For 8 crystals that contain aluminium, the mean nearest-neighbour distance and shear modulus were calculated with PBE in CP2K. The results follow.

```
crystal,mean nearest-neighbour distance (Å),shear modulus (GPa)
LaYAl6 (P-6m2),2.859,42
ScAl2 (cubic Laves),2.830,71
Al2InBi3 (P3m1),2.812,18
TiAl2 (fluorite),2.689,7
Al3Ir (P-6m2),2.642,33
Al2SbAs (P3m1),2.549,33
Al2GaSbP2 (P3m1),2.435,38
Al2AsN (P3m1),2.064,43
```

No clear relation between mean nearest-neighbour distance and shear modulus is apparent in this table. ScAl2 shows the highest shear modulus of the set, 71 GPa, and TiAl2 the lowest, 7 GPa.